Calculations with SCAN in VASP give the band gaps of the 6 crystals of space group F-43m that contain germanium shown in the table. Before the calculations, each structure was relaxed using PBEsol. The mean atomic mass column is derived from the formula of each crystal, not calculated.

\begin{tabular}{lrr}
\hline
crystal & band gap (eV) & mean atomic mass (u) \\
\hline
MnAgPtGe & 0.00 & 107.63 \\
MnCoAgGe & 0.00 & 73.59 \\
FeCu6GeS8 & 0.00 & 47.89 \\
CsNaGeCl6 & 1.93 & 49.03 \\
SiGe5N8 & 2.41 & 35.95 \\
SiGeO4 & 4.89 & 27.45 \\
\hline
\end{tabular}

As a rule, though not without exception, a crystal with a higher mean atomic mass has a smaller band gap. Compare CsNaGeCl6 and FeCu6GeS8: the mean atomic mass is 49.03 u for CsNaGeCl6 and 47.89 u for FeCu6GeS8, so CsNaGeCl6 has the higher mean atomic mass. Its band gap, however, is larger: 1.93 eV against 0.00 eV.